**Computed volume per atom, density and lattice parameter b: crystals of space group P1 that contain oxygen**

The volume per atom, density and lattice parameter b shown here for 16 crystals of space group P1 that contain oxygen are calculated values. SIESTA was used, with PBEsol as the method.

```
crystal     volume per atom (Å³)  density (g/cm³)  b (Å)
HfW3O8                    10.435             11.4   4.94
Hf3WO8                    11.099             10.6   5.11
ZrHf3O8                   11.056              9.4   5.05
Ta2SbAsO8                 12.811              7.4   5.53
Zr3HfO8                   11.210              7.2   5.07
Y2TaNbO8                  11.744              6.8   5.18
Zr2HfTiO8                 11.175              6.6   5.05
MgZn3Cd2O6                13.030              5.7   5.80
MgZnSn6O8                 17.419              5.5   6.00
WMo3O12                   13.011              5.3   5.25
LuScSiGeO7                12.380              5.3   5.44
AlGa7C2O8                 13.729              4.5   5.32
SiGeSnO6                  13.680              4.3   5.05
Al5Ga3C2O8                13.125              3.5   5.24
Si3GeN4O2                 12.279              3.3   5.29
Li2SnS2O                  17.992              3.3   6.43
```

The largest volume per atom in the table is found for Li2SnS2O (17.992 Å³), the smallest for HfW3O8 (10.435 Å³). When the crystals are compared by volume per atom, those with the larger values are mostly found to have a lower density. MgZnSn6O8 and Si3GeN4O2 go against this. Although the volume per atom of MgZnSn6O8 (17.419 Å³) is larger than that of Si3GeN4O2 (12.279 Å³), a higher density is obtained for MgZnSn6O8: 5.5 g/cm³ against 3.3 g/cm³. Why MgZnSn6O8 is the denser of the two, despite having the larger volume per atom, is explained by its heavier atoms. Its mean atomic mass is 58.1 u, compared with 24.5 u for Si3GeN4O2. Density is mean atomic mass over volume per atom, so the mass difference decides the result.

It should be kept in mind that some of these crystals exist only on paper. Calculations of this kind do not establish whether they can be made.